# Calculated mean nearest-neighbour distance and surface energy of films that contain molybdenum

The table lists the mean nearest-neighbour distance and surface energy of 15 films that contain molybdenum, calculated with EAM in LAMMPS.

```
crystal	crystal structure	film	mean nearest-neighbour distance (Å)	surface energy (J/m²)
Ta3Mo2(010)	Fmmm	6.9 Å	2.76	2.1
TiMo(010)	Cmmm	7.0 Å	2.75	1.8
TiTaMo2(010)	Imm2	8.9 Å	2.75	1.9
TaW3Mo(010)	Fmm2	9.0 Å	2.73	2.4
Ti3Mo4(110)	C2/m	12.7 Å	2.73	2.1
TaWMo2(110)	Heusler	9.1 Å	2.72	2.3
WMo(001)	Imma	17.8 Å	2.72	2.4
WMo2(001)	Cmcm	6.7 Å	2.71	2.3
TaWMo3(010)	Cm	6.7 Å	2.71	2.2
Ta2WMo2(100)	C2/m	6.5 Å	2.71	2.4
Ta4WMo5(110)	P4/mmm	4.5 Å	2.70	2.2
W2Mo3(100)	C2/m	12.9 Å	2.70	2.5
W2Mo5(100)	C2/m	9.4 Å	2.67	3.2
WMo5(100)	C2/m	3.8 Å	2.62	2.6
CoMo2(101)	I4/mcm	5.5 Å	2.50	2.3
```

Crystals with a larger mean nearest-neighbour distance tend to have a lower surface energy. An exception is TaW3Mo(010): its mean nearest-neighbour distance is larger than that of Ta4WMo5(110) (2.73 Å against 2.70 Å), yet its surface energy is higher (2.4 J/m² against 2.2 J/m²). Extremes of surface energy: maximum 3.2 J/m² (W2Mo5(100)), minimum 1.8 J/m² (TiMo(010)). The 3 crystals that contain titanium have a mean surface energy of 1.9 J/m², the remaining ones 2.4 J/m².